**Computed mean nearest-neighbour distance, effective electron mass, bulk modulus and density of crystals of space group Imm2 that contain sulfur**

The table below lists the mean nearest-neighbour distance, effective electron mass, bulk modulus and density of 6 crystals of space group Imm2 that contain sulfur, all calculated with PBEsol in GPAW.

```
crystal    mean nearest-neighbour distance (Å)  electron mass (mₑ)  bulk modulus (GPa)  density (g/cm³)
Na5LiS3                                  2.694               0.293               31.04             1.85
Zn2BeS3                                  2.177               0.224               84.44             3.74
Zn2HgSeS2                                2.377               0.082               67.93             5.96
MnCd2S3                                  2.424               0.074               64.00             4.47
CsTlP2S6                                 2.296               0.740               10.29             3.67
Mg3TeSeS                                 2.559               0.214               46.31             3.19
```

As a rule of thumb for this table, a higher bulk modulus goes along with a higher density, though not in every case. One exception to this is Na5LiS3, which has a higher bulk modulus than CsTlP2S6 (31.04 GPa against 10.29 GPa), yet its density of 1.85 g/cm³ is lower than the 3.67 g/cm³ of CsTlP2S6. The highest bulk modulus in the table belongs to Zn2BeS3 (84.44 GPa), and the lowest to CsTlP2S6 (10.29 GPa).